This table contains 7 crystals of space group P-6 that contain nitrogen. Their formation energy, density and density of states near the Fermi level were not taken from experiment but calculated with PBE in VASP. The mean atomic mass is not a calculated result but follows directly from the chemical formula.

\begin{tabular}{lrrrr}
\hline
crystal & formation energy (eV/atom) & density (g/cm³) & DOS within 0.2 eV of the Fermi level (states/eV per atom) & mean atomic mass (u) \\
\hline
Ta2WN3 & -0.748 & 14.295 & 0.395 & 98.0 \\
Ta2MoN3 & -0.810 & 12.164 & 0.439 & 83.3 \\
Ta2NbN3 & -1.182 & 11.896 & 0.108 & 82.8 \\
Ta2CrN3 & -0.778 & 11.683 & 0.392 & 76.0 \\
Ta2VN3 & -1.072 & 11.600 & 0.198 & 75.8 \\
ZrTa2N3 & -1.329 & 11.294 & 0.231 & 82.5 \\
TiTa2N3 & -1.293 & 11.139 & 0.248 & 75.3 \\
\hline
\end{tabular}

Crystals with a higher formation energy tend to have a higher density as well. An exception to this tendency is Ta2CrN3: its formation energy is higher than that of Ta2MoN3 (-0.778 eV/atom against -0.810 eV/atom), yet its density is lower (11.683 g/cm³ against 12.164 g/cm³). When one element is exchanged for the next heavier member of its group, as in Ta2CrN3 -0.778 eV/atom, Ta2MoN3 -0.810 eV/atom, Ta2WN3 -0.748 eV/atom, the formation energy increases at some steps and decreases at others. Of all entries, Ta2WN3 has the highest formation energy, at -0.748 eV/atom, and ZrTa2N3 the lowest, at -1.329 eV/atom.